The volume per atom, bulk modulus and density given here for 9 crystals with the cubic Laves structure came from PBE calculations run in VASP 6.6.1.

```
crystal,volume per atom (Å³),bulk modulus (GPa),density (g/cm³)
CsP2,24.379,41.39,4.4
CsZn2,31.570,13.34,4.6
MgCd2,22.888,46.24,6.0
KPb2,37.042,22.53,6.8
LaZn2,21.361,57.51,7.0
ZrZn2,16.889,104.66,7.3
CsBi2,39.476,27.60,7.7
TaZn2,14.960,154.27,11.5
LiPt2,17.108,137.09,12.8
```

Where the volume per atom was larger, the bulk modulus was mostly lower. An example that did not follow was CsBi2 against CsZn2. The volume per atom was 39.476 Å³ for CsBi2 and 31.570 Å³ for CsZn2, yet the bulk modulus of CsBi2 (27.60 GPa) was higher than that of CsZn2 (13.34 GPa).